The table below lists the Poisson's ratio and transverse speed of sound of 15 crystals of space group Pm, all calculated with SevenNet-l3i5 in SevenNet 0.13.0.

```
crystal	Poisson's ratio	transverse speed of sound (km/s)
Mg2Sc2AlGaO8	0.313	4.178
Ti7NiSi8	0.302	3.988
Ti3MoSi4	0.316	3.878
ZrHfGeSnO8	0.298	3.687
Sc2AlIn3N6	0.309	3.502
MnW3B8	0.319	3.471
FeCoNi2B4	0.355	3.441
TiTaNb2O8	0.330	3.386
AlIn3N4	0.313	3.156
W2Si3Ge	0.309	3.057
HfTiMo2Si8	0.376	2.827
Co3NiCu4	0.345	2.751
ZnGa2In2CuO8	0.361	2.695
PdPt2RuSi4	0.385	2.007
GaInAsN	0.350	1.957
```

Of all the entries, PdPt2RuSi4 comes out with the highest Poisson's ratio (0.385) and ZrHfGeSnO8 with the lowest Poisson's ratio (0.298). A higher Poisson's ratio tends to go with a lower transverse speed of sound, although not in every case.

Comparing MnW3B8 and W2Si3Ge shows an exception. The Poisson's ratio is higher for MnW3B8 (0.319) than for W2Si3Ge (0.309). The transverse speed of sound, however, is higher for MnW3B8 (3.471 km/s) than for W2Si3Ge (3.057 km/s). The same happens with Mg2Sc2AlGaO8 and ZrHfGeSnO8: Mg2Sc2AlGaO8 has the higher Poisson's ratio (0.313 vs 0.298), while its transverse speed of sound (4.178 km/s) is higher than that of ZrHfGeSnO8 (3.687 km/s). The 3 crystals that contain aluminium have a mean Poisson's ratio of 0.312, compared with 0.337 for the rest.